## Hydrogen vacancies: maximum gap near the Fermi level, maximum shift of a host atom and maximum atomic spin moment

Below are 12 hydrogen vacancies. For each, the table gives maximum gap near the Fermi level, maximum shift of a host atom and maximum atomic spin moment, calculated with PBE in VASP 6.6.1.

```
crystal    crystal structure                                            defect  max. gap near the Fermi level (eV)  max. shift of a host atom (Å)  max. spin moment of an atom (μB)
CaMgH4                P2_1/m         H vacancy (site 3 of 4), cell of 23 atoms                                0.75                          0.058                              0.06
ZnH2O2                     –                H vacancy, sheet, cell of 34 atoms                                2.18                          0.127                              0.55
MgH2                    Pbcn                       H vacancy, cell of 23 atoms                                1.85                          0.051                              0.04
NiH2SO5                 C2/c                       H vacancy, cell of 35 atoms                                0.62                          0.215                              1.62
SrMg2FeH8              P-3m1        H vacancy (next to 1 Fe), cell of 35 atoms                                0.80                          0.122                              0.53
Sr2FeH6                Fm-3m                       H vacancy, cell of 35 atoms                                0.74                          0.058                              0.50
ZrP2H2O6                   –                H vacancy, sheet, cell of 32 atoms                                1.71                          0.018                              0.27
K2HCl                   R-3m                       H vacancy, cell of 27 atoms                                2.39                          0.112                              0.01
LiHO                       –                H vacancy, sheet, cell of 23 atoms                                2.85                          0.158                              0.68
H4NF                  P6_3mc         H vacancy (site 1 of 2), cell of 35 atoms                                3.59                          0.264                              0.59
NaLiSiH6               F-43m                       H vacancy, cell of 35 atoms                                1.09                          0.106                              0.10
MgZnH4O4                   –  H vacancy (site 1 of 2), sheet, cell of 19 atoms                                2.35                          0.108                              0.48
```

As a rule, a larger maximum shift of a host atom goes with a larger maximum atomic spin moment. Some crystals may not follow it. Take the H vacancy in K2HCl and the H vacancy in ZrP2H2O6. The H vacancy in K2HCl has the larger maximum shift of a host atom, 0.112 Å against 0.018 Å. But its maximum atomic spin moment is smaller, 0.01 μB against 0.27 μB. Compare the two ends. The H vacancy in H4NF shows the largest maximum shift of a host atom, 0.264 Å. The H vacancy in ZrP2H2O6 shows the smallest maximum shift of a host atom, 0.018 Å.